**Crystals that contain silicon: densities of states near the Fermi level**

Table entries give the densities of states near the Fermi level for 14 crystals that contain silicon. These values come from BLYP calculations carried out in VASP. Each crystal structure had first been relaxed using PBEsol. The mean atomic mass is determined by the formula and does not depend on the calculations.

```
crystal     structure  DOS within 0.2 eV of the Fermi level (states/eV per atom)  mean atomic mass (u)
Pt6Si2Ge        P-62m                                                       0.21                   144
LaPt2SiGe        Pmm2                                                       0.53                   126
ZrHfSi2        P2_1/m                                                       0.24                    81
ZrMoSiGe       P4/mmm                                                       0.69                    72
ZrNbSiGe         Pmmm                                                       0.50                    71
MoSiGe           I4mm                                                       0.12                    66
ZrTi2TaSi4       Pmmm                                                       0.57                    60
TiSiGe           F222                                                       0.36                    50
ZrTi2MoSi4       Pmmm                                                       0.55                    49
ZrTi2NbSi4       Pmmm                                                       0.57                    49
ZrTiSi2        P2_1/m                                                       0.30                    49
ZrTi2VSi4        Pmmm                                                       0.67                    44
SiGeP2             Cm                                                       0.20                    41
SiC               R3m                                                       0.16                    20
```

The mean atomic mass does not follow the density of states near the Fermi level in any evident way. Among the 8 entries that contain zirconium, the mean density of states near the Fermi level is 0.51 states/eV per atom. Among the other entries, it is 0.26 states/eV per atom. The density of states near the Fermi level ranges from 0.12 states/eV per atom for MoSiGe to 0.69 states/eV per atom for ZrMoSiGe.